**Crystals that contain sulfur: maximum atomic spin moments**

Values for maximum atomic spin moments of 8 crystals that contain sulfur come from PW91 calculations run in SIESTA. The crystal structures used here were relaxed with PBE first. Only the mean atomic mass is not a calculated value. It follows from the formula.

| crystal | max. spin moment of an atom (μB) | mean atomic mass (u) |
|---|---|---|
| Sc2MnS4 (spinel) | 4.5 | 39.0 |
| Mn2ZnS4 (spinel) | 2.1 | 43.4 |
| CdNi3Ge4S8 (Pm) | 0.5 | 52.2 |
| MnGa2S4 (I-4) | 4.5 | 46.1 |
| La2NiS4 (I4/mmm) | 0.7 | 66.4 |
| Mn2CdS4 (spinel) | 3.8 | 50.1 |
| Ba2CuS3 (P-6) | 0.3 | 72.4 |
| Mn4ZnCdS8 (F-43m) | 2.2 | 46.7 |

A higher mean atomic mass usually goes with a smaller maximum atomic spin moment. Mn2CdS4 and Mn2ZnS4 go against this: Mn2CdS4 has the higher mean atomic mass (50.1 u vs 43.4 u), yet its maximum atomic spin moment is larger (3.8 μB vs 2.1 μB).